For 11 crystals that contain carbon, the volume per atom, density and formation energy were calculated with PBEsol in VASP and collected in the table below. The mean atomic mass was not a calculated result. It followed directly from the chemical formula.

| crystal | structure | volume per atom (Å³) | density (g/cm³) | mean atomic mass (u) | formation energy (eV/atom) |
|---|---|---|---|---|---|
| SiPb2C2 | R3m | 18.62 | 8.319 | 93.30 | 1.34 |
| Si2Sn2C | R3m | 21.09 | 4.812 | 61.12 | 0.64 |
| Si5Ge2C5 | Pmm2 | 12.18 | 3.929 | 28.81 | 0.41 |
| Si9SnC2 | Cm | 17.18 | 3.186 | 32.96 | 0.23 |
| B3P2C6N | P1 | 7.42 | 3.368 | 15.04 | 0.14 |
| ZrWC2 | P4/mmm | 11.28 | 11.011 | 74.77 | −0.38 |
| TiNbMoC2 | R3m | 11.91 | 7.273 | 52.15 | −0.59 |
| Hf2TiNb2C5 | I4mm | 11.28 | 9.577 | 65.07 | −0.85 |
| Hf3Ti2Nb2C7 | Imm2 | 11.21 | 9.534 | 64.36 | −0.89 |
| Nb8CN7 | C2/m | 10.47 | 8.455 | 53.33 | −1.28 |
| ZrHf2CN2 | P3m1 | 11.82 | 11.434 | 81.37 | −1.69 |

A larger volume per atom mostly went together with a higher formation energy. Not every crystal followed this tendency. ZrHf2CN2, with a volume per atom of 11.82 Å³, had a larger volume per atom than B3P2C6N (7.42 Å³), yet its formation energy of −1.69 eV/atom was lower than the 0.14 eV/atom of B3P2C6N.